Calculated with revTPSS in VASP 6.6.1, the band gap and effective hole mass of 6 crystals that contain tin are set out below. Before these calculations, the crystal structures were relaxed with PBEsol. Not all of the crystals considered here are necessarily obtainable in practice, as calculations of this kind cannot show that. Some are purely hypothetical.

```
crystal              band gap (eV)  hole mass (mₑ)
Sr4Ca4GeSn3 (Pm)              0.30           0.351
Sr2Ca2GeSn (Pmn2_1)           0.34           0.361
MgSn3O4 (Pm)                  0.95           0.902
Ti2SnPbO6 (P4/mmm)            1.22           0.375
CaSnPbCl6 (P312)              3.06           0.870
HfSi2SnO8 (P3m1)              3.30           2.198
```

Where the effective hole mass is larger, the band gap is generally larger too. The tendency does not hold for MgSn3O4 and Ti2SnPbO6. Here the crystal with the larger effective hole mass, MgSn3O4 (0.902 mₑ against 0.375 mₑ), has the smaller band gap (0.95 eV against 1.22 eV). At 3.30 eV, the band gap of HfSi2SnO8 is the largest in the table. The band gap of Sr4Ca4GeSn3, at 0.30 eV, is the smallest.